**Surface energy, maximum atomic spin moment and work function of films with (0001) faces**

The table below lists the surface energy, maximum atomic spin moment and work function of 7 films with (0001) faces. I calculate all values with PBEsol in GPAW.

\begin{tabular}{lrrrrr}
\hline
crystal & crystal structure & film & surface energy (J/m²) & max. spin moment of an atom (μB) & work function (eV) \\
\hline
CoNi3(0001) & P6\_3/mmc & 8.0 Å & 2.28 & 1.83 & 5.2 \\
Co3Mo(0001) & P6\_3/mmc & 4.0 Å & 2.90 & 0.82 & 5.1 \\
Co3Si(0001) & P6\_3/mmc & 3.9 Å & 2.52 & 1.36 & 5.0 \\
LiFe6Ge4(0001) & R-3m & 19.2 Å & 1.73 & 1.93 & 4.9 \\
Fe3Sn(0001) & P6\_3/mmc & 6.4 Å & 1.68 & 2.28 & 4.7 \\
TiOF(0001) & R-3m & 11.5 Å & 0.24 & 0.84 & 4.0 \\
VAlO3(0001) & R-3 & 18.2 Å & 1.74 & 1.74 & 3.5 \\
\hline
\end{tabular}

The work function and the surface energy mostly go together. A larger work function usually comes with a higher surface energy. Fe3Sn(0001) and VAlO3(0001) go against this: Fe3Sn(0001) has the larger work function (4.7 eV against 3.5 eV), yet its surface energy is lower, 1.68 J/m² against 1.74 J/m². Of all the crystals here, CoNi3(0001) comes out with the largest work function (5.2 eV), while VAlO3(0001) has the smallest (3.5 eV). Of the crystals in the table, 3 contain cobalt. Their mean work function is 5.1 eV, against 4.3 eV for the others.